Each of the 9 sheets that contain antimony in the table has been treated with PBE+D3(BJ) in VASP, and the layer spacing, interlayer binding energy and band gap given there are the results of these calculations.

| crystal | form | layer spacing (Å) | binding energy of the two layers (J/m²) | band gap (eV) |
|---|---|---|---|---|
| NbSbC2 | turned 180°, Sb over Nb | 6.1044 | 0.9695 | 0.0 |
| BiSbS3 | parallel, S over Bi | 9.3577 | 0.3108 | 0.7 |
| Sb2Se3 | parallel, Se over a deeper Se | 9.4063 | 0.4094 | 0.3 |
| GaSbTeSe2 | turned 180°, Se over Sb | 9.5225 | 0.4400 | 0.0 |
| Sb2Te2Se | parallel, Se over a deeper Te | 9.7786 | 0.4511 | 0.4 |
| Sb2TeSe2 | turned 180°, Se over Te | 10.6097 | 0.2402 | 0.3 |
| ScSbTe2Se | parallel, Se over Te | 10.6276 | 0.2506 | 0.4 |
| BiSbTeSe2 | turned 180°, Se over Se | 10.7849 | 0.2153 | 0.7 |
| BiSbTe3 | turned 180°, Te over Te | 11.2720 | 0.2312 | 0.6 |

At the upper end of the layer spacing values stands BiSbTe3 with 11.2720 Å. The lower end is held by NbSbC2, with 6.1044 Å. The table shows a general tendency for the layer spacing to decrease with increasing interlayer binding energy, even if individual crystals depart from it.

Counter to this trend, the interlayer binding energy of Sb2Te2Se (0.4511 J/m²) is higher than that of BiSbS3 (0.3108 J/m²), and yet the layer spacing of Sb2Te2Se (9.7786 Å) is larger than that of BiSbS3 (9.3577 Å). Averaged over the 6 crystals that contain tellurium, the layer spacing is 10.4326 Å, whereas the others average 8.2895 Å.